# Results for crystals of two elements: Drude plasma energy and formation energy

Below are the calculated Drude plasma energy and formation energy of 9 crystals of two elements. The calculations used PBE as implemented in VASP 6.6.1.

```
crystal             Drude plasma energy (eV)  formation energy (eV/atom)
AgMo3 (Cmmm)                             6.4                      0.2440
Co3Tc (Cu3Au type)                       5.5                      0.1041
In2Cu (CdI2 type)                        8.1                      0.1011
CrMo3 (Fm-3m)                            5.8                      0.0550
Hf3Ti (Imm2)                             3.8                      0.0288
ZrHf3 (Imm2)                             3.9                      0.0006
Ti5Co (R-3m)                             3.2                     -0.0992
Cu3Pd (Cu3Au type)                       6.9                     -0.1001
NiAs (NiAs type)                         6.4                     -0.2866
```

The highest Drude plasma energy in the table belongs to In2Cu (8.1 eV), the lowest to Ti5Co (3.2 eV). Sorting the crystals by formation energy does not bring any clear order into their Drude plasma energies. Ti5Co and Cu3Pd have nearly the same formation energy (-0.0992 eV/atom and -0.1001 eV/atom), yet their Drude plasma energies differ clearly: 3.2 eV and 6.9 eV.